### Calculated volume per atom and density of states near the Fermi level of crystals of four elements

The volume per atom and density of states near the Fermi level of 14 crystals of four elements were calculated with rev-vdW-DF2. The program was VASP 6.6.1. The results are in the table.

```
crystal	structure	volume per atom (Å³)	DOS within 0.2 eV of the Fermi level (states/eV per atom)
GaB3As2N2	R3m	11.45	0.03
MgZn2CdO4	P4mm	11.65	0.06
InAgH2O2	Amm2	11.69	0.01
Al3NiCuIr	P4mm	12.89	0.24
Cu2GeSnO4	P4mm	14.08	0.30
Al2Ga2AsN3	P3m1	14.20	0.14
LaCoSO2	Pmm2	14.84	0.61
TaPtSnS6	P3m1	20.38	0.24
GaCuTeSe	I4mm	20.50	0.45
HfWTeS3	P3m1	21.06	0.56
Ta2MoSe4S2	P3m1	21.23	0.55
NbWTe2Se2	P-6m2	23.47	0.59
NbAlTe2Se2	P-6m2	23.91	1.13
NbSnTe2Se2	P2/m	27.61	0.41
```

The volume per atom ranges from 11.45 Å³ for GaB3As2N2 to 27.61 Å³ for NbSnTe2Se2. Sort the crystals by density of states near the Fermi level. The volume per atom then mostly grows as well. So a higher density of states near the Fermi level tends to mean a larger volume per atom. The trend fails for LaCoSO2 and NbSnTe2Se2. Their density of states near the Fermi level values are 0.61 states/eV per atom and 0.41 states/eV per atom. Their volume per atom values are 14.84 Å³ and 27.61 Å³. The volume per atom of LaCoSO2 is smaller, although its density of states near the Fermi level is higher. 3 crystals in the table contain niobium. Their mean volume per atom is 25.00 Å³. The other crystals have a mean volume per atom of 15.82 Å³.